The table lists the calculated maximum gap near the Fermi level and distance to the site's neighbours of 20 point defects in crystals that contain sulfur, obtained at the PBEsol level with the unnamed plane-wave code.

| crystal | crystal structure | defect | max. gap near the Fermi level (eV) | mean distance to neighbours (Å) |
|---|---|---|---|---|
| Cd2TeS | P3m1 | 11.1% Sb, +3% biaxial strain in the (0001) plane | 0.21 | 2.771 |
| Sc2S3 | Fddd | As-doped, cell of 40 atoms | 0.30 | 2.678 |
| ZnS | P6_3mc | 25% Sn | 0.38 | 2.773 |
| Zr2SN2 | P6_3/mmc | 12.5% As | 0.43 | 2.987 |
| SnS2 | Fd-3m | 12.5% Au | 0.45 | 2.490 |
| Cu2ZnSnS4 | I-4 | Ti-doped, cell of 40 atoms | 0.45 | 2.300 |
| BaHfSO2 | P4mm | Fe-doped, cell of 40 atoms | 0.60 | 1.922 |
| Na2In3AgS6 | C2/m | P-doped, cell of 36 atoms | 0.60 | 2.714 |
| InBiS3 | – | Ge-doped, sheet, cell of 35 atoms | 0.63 | 2.634 |
| Cd3Se2S | Cm | 12.5% Br | 0.63 | 2.851 |
| Ge2SeS | – | In-doped, sheet, cell of 32 atoms | 0.72 | 2.762 |
| Ag4SO | P-43m | N-doped, cell of 24 atoms | 0.76 | 1.994 |
| Mg2InCuS4 | I-42m | Cd-doped, cell of 32 atoms | 0.88 | 2.522 |
| Zn3HgS4 | P-4m2 | Cu-doped, +1.2% biaxial strain in the (001) plane, cell of 32 atoms | 1.10 | 2.279 |
| InPS4 | C2 | 5% As, +0.75% biaxial strain in the (100) plane | 1.17 | 2.306 |
| CuBS2 | I-42d | 25% Zn | 1.41 | 2.298 |
| MgS | rock salt | Sb-doped, cell of 54 atoms | 1.49 | 2.762 |
| CdSbS2Br | C2/m | Al-doped, cell of 30 atoms | 1.51 | 2.493 |
| AgCSN | C2/c | Te-doped, cell of 32 atoms | 2.11 | 2.027 |
| Cs4Au6S5 | P31m | 12.5% Ba | 2.13 | 3.863 |

The largest maximum gap near the Fermi level belonged to Cs4Au6S5 with 12.5% Ba (2.13 eV), the smallest to Cd2TeS with 11.1% Sb (0.21 eV). In this table, the maximum gap near the Fermi level and the distance to the site's neighbours showed no clear relation to each other. Although the maximum gap near the Fermi level of Te-doped AgCSN (2.11 eV) was close to that of Cs4Au6S5 with 12.5% Ba (2.13 eV), their distances to the site's neighbours differed markedly, at 2.027 Å and 3.863 Å.